The table covers 11 point defects in crystals that contain germanium. Each row gives change in volume per atom, distance to the site's neighbours and density of states near the Fermi level as calculated with LDA, using the unnamed plane-wave code.

| crystal | crystal structure | defect | change in volume (%) | mean distance to neighbours (Å) | DOS within 0.4 eV of the Fermi level (states/eV per atom) |
|---|---|---|---|---|---|
| GeSn3 | P2/m | 16.7% Ga | -5.68 | 2.58 | 0.266 |
| SiGe2C | R3m | Mn-doped, cell of 28 atoms | -2.97 | 1.89 | 0.179 |
| Sc4Co7Ge6 | Im-3m | 8.33% Si | -0.40 | 2.33 | 0.587 |
| GeSn | zinc blende | 12.5% In | -0.29 | 2.58 | 0.172 |
| Si4Ge3C | P-43m | As-doped, cell of 64 atoms | 0.05 | 2.39 | 0.115 |
| SiGe2Sn | P3m1 | Nb-doped, +2% biaxial strain in the (0001) plane, cell of 36 atoms | 0.12 | 2.50 | 0.187 |
| Ni4Si3Ge | Pm | As-doped, cell of 32 atoms | 0.23 | 2.45 | 0.287 |
| BaGe | Cmcm | Cs-doped, cell of 32 atoms | 0.78 | 3.81 | 0.433 |
| Pt2SiGe | Pmc2_1 | In-doped, cell of 32 atoms | 1.06 | 2.73 | 0.242 |
| Ni2Ge | P6_3/mmc | Pd-doped, cell of 36 atoms | 1.45 | 2.57 | 0.550 |
| WSiGe | Cmmm | 25% Sn | 4.04 | 2.71 | 0.199 |

Between the change in volume per atom and the density of states near the Fermi level, this table shows no clear relation. The density of states near the Fermi level ranges from 0.115 states/eV per atom for As-doped Si4Ge3C up to 0.587 states/eV per atom for Sc4Co7Ge6 with 8.33% Si.